# Crystals with the half-Heusler structure: band gap, lattice parameter a and density of states near the Fermi level

I used GPAW 26.7.0 with MS2 to calculate the band gap, lattice parameter a and density of states near the Fermi level of 6 crystals with the half-Heusler structure, and the table lists the results.

```
crystal  band gap (eV)  a (Å)  DOS within 0.2 eV of the Fermi level (states/eV per atom)
MgAuSn           0.000  6.411                                                       0.34
TaPtSi           0.000  5.946                                                       1.12
TaNiSi           0.000  5.615                                                       0.69
TiTaSi           0.000  6.117                                                       0.91
LiMgSn           0.000  6.362                                                       0.42
MgCuSn           0.000  6.150                                                       0.33
```

MgAuSn has the largest lattice parameter a in the table, at 6.411 Å, while TaNiSi has the smallest, at 5.615 Å. The table shows a general trend of smaller lattice parameters a in crystals with higher densities of states near the Fermi level. The tendency does not hold for MgAuSn and MgCuSn. The density of states near the Fermi level is 0.34 states/eV per atom for MgAuSn and 0.33 states/eV per atom for MgCuSn, so it is higher for MgAuSn, whereas the lattice parameter a of MgAuSn (6.411 Å) is larger than that of MgCuSn (6.150 Å). The 3 crystals that contain tantalum have a mean lattice parameter a of 5.893 Å, and the others one of 6.308 Å.